## Table of electron–phonon coupling constant, basal-plane product of resistivity and mean free path, volume per atom and basal-plane phonon-limited resistivity at 300 K for crystals that contain aluminium

Each row gives one of 17 crystals that contain aluminium. The columns hold the electron–phonon coupling constant, basal-plane product of resistivity and mean free path, volume per atom and basal-plane phonon-limited resistivity at 300 K, as calculated with r2SCAN in the unnamed plane-wave code.

```
crystal	structure	electron–phonon coupling λ	basal-plane product of resistivity and mean free path (×10⁻¹⁶ Ω m²)	volume per atom (Å³)	basal-plane phonon-limited resistivity at 300 K (μΩ cm)
TaAl5	R32	0.178	23.703	15.9	13.3
TiTaAlMo	P4mm	0.306	21.971	16.4	35.6
BaMgAl3	I-4m2	0.309	19.577	25.2	18.9
TaAl3Ru2	P4mm	0.422	18.185	14.4	40.0
LaAlGa	P-6m2	0.526	16.682	24.7	36.2
Hf2Al3Ni	R-3m	0.341	15.855	16.1	33.3
Al3CoNiRu	P3m1	0.164	14.648	12.1	8.8
AlCu	WC type	0.225	14.445	13.3	7.5
Al3NiIrRu	P3m1	0.221	14.011	12.8	8.8
TiAl3	I4/mmm	0.169	14.004	15.5	9.3
Al3NiRu2	P-3m1	0.092	13.733	12.7	3.4
Al2CuRu	P4/mmm	0.292	11.815	13.1	7.9
Ti2AlW	P4/mmm	0.394	11.635	16.1	21.8
Al2SbP	R-3m	0.791	10.918	19.6	19.4
Al3NiCuRu	P3m1	0.520	9.532	12.7	17.2
AlWMoC	P3m1	0.722	9.095	13.1	29.6
TiAl	P4/mmm	0.384	8.533	16.1	14.5
```

The electron–phonon coupling constant and the basal-plane phonon-limited resistivity at 300 K tend to rise together. Some crystals do not follow this. Compare Al3NiCuRu with TiTaAlMo. The electron–phonon coupling constant of Al3NiCuRu is larger, at 0.520 versus 0.306. Its basal-plane phonon-limited resistivity at 300 K, at 17.2 μΩ cm versus 35.6 μΩ cm, is lower all the same.

Likewise, Al2SbP has a larger electron–phonon coupling constant than TaAl3Ru2, at 0.791 compared with 0.422. Its basal-plane phonon-limited resistivity at 300 K of 19.4 μΩ cm is nevertheless lower than the 40.0 μΩ cm of TaAl3Ru2. LaAlGa and Al3NiCuRu are close in electron–phonon coupling constant: 0.526 and 0.520. In basal-plane phonon-limited resistivity at 300 K they are far apart: 36.2 μΩ cm and 17.2 μΩ cm. The electron–phonon coupling constant ranges from 0.092 for Al3NiRu2 to 0.791 for Al2SbP.